### Mean nearest-neighbour distance and maximum zone-centre phonon frequency without LO shift of crystals of space group Cmc2_1

Calculations with PBE in VASP gave the mean nearest-neighbour distance and maximum zone-centre phonon frequency without LO shift of the 9 crystals of space group Cmc2_1 listed here.

```
crystal  mean nearest-neighbour distance (Å)  max. phonon at Γ, no LO shift (cm⁻¹)
Si2N2O                                  1.68                                  1041
Ge2N2O                                  1.80                                   856
Si2P2O                                  1.90                                   866
Cs2S3                                   2.64                                   452
Al3PN2                                  1.99                                   649
K2S3                                    2.54                                   447
Li2GeO3                                 1.83                                   760
Rb2S3                                   2.59                                   449
Na2NiO2                                 2.08                                   567
```

- Of all entries, the maximum zone-centre phonon frequency without LO shift of Si2N2O was highest (1041 cm⁻¹), and that of K2S3 was lowest (447 cm⁻¹).
- Crystals with a higher maximum zone-centre phonon frequency without LO shift mostly had a smaller mean nearest-neighbour distance.
- Against this tendency, the mean nearest-neighbour distance of Cs2S3 (2.64 Å) was larger than that of K2S3 (2.54 Å), even though its maximum zone-centre phonon frequency without LO shift was higher (452 cm⁻¹ against 447 cm⁻¹).
- For K2S3 447 cm⁻¹, Rb2S3 449 cm⁻¹, Cs2S3 452 cm⁻¹, in which one element moved down its group, the maximum zone-centre phonon frequency without LO shift went up at every step.